Electron affinity, surface energy, mean nearest-neighbour distance and ionisation energy, calculated with PBEsol in the unnamed code, for 9 films with (001) faces. Values are below.

\begin{tabular}{lrrrrrr}
\hline
crystal & crystal structure & film & electron affinity (eV) & surface energy (J/m²) & mean nearest-neighbour distance (Å) & ionisation energy (eV) \\
\hline
KF(001) & rock salt & 15.9 Å & 0.7 & 0.2 & 2.6319 & 6.064 \\
Li2O(001) & Pnma & 8.7 Å & 1.1 & 0.7 & 1.8858 & 3.751 \\
Ca2PN3(001) & Cmce & 16.8 Å & 1.6 & 1.2 & 1.8820 & 4.250 \\
GaBiO3(001) & Pcca & 19.8 Å & 3.0 & 1.3 & 1.9086 & 4.892 \\
InSb(001) & Pa-3 & 4.0 Å & 3.8 & 0.3 & 2.7840 & 5.132 \\
GeTe(001) & P4/nmm & 8.8 Å & 4.1 & 0.3 & 2.7679 & 4.475 \\
HfVO4(001) & P2\_1/c & 5.1 Å & 4.2 & 1.1 & 1.8204 & 4.519 \\
SiO2(001) & P4\_12\_12 & 21.1 Å & 4.2 & 2.0 & 1.6064 & 8.076 \\
SnO2(001) & rutile & 6.4 Å & 6.1 & 1.8 & 1.9869 & 6.935 \\
\hline
\end{tabular}

Surface energy runs from 0.2 J/m² for KF(001) up to 2.0 J/m² for SiO2(001). Mean nearest-neighbour distance and surface energy tend to move in opposite directions here. There are exceptions. Compare SnO2(001) and HfVO4(001). SnO2(001) has the larger mean nearest-neighbour distance, 1.9869 Å against 1.8204 Å. But its surface energy is higher, 1.8 J/m² against 1.1 J/m².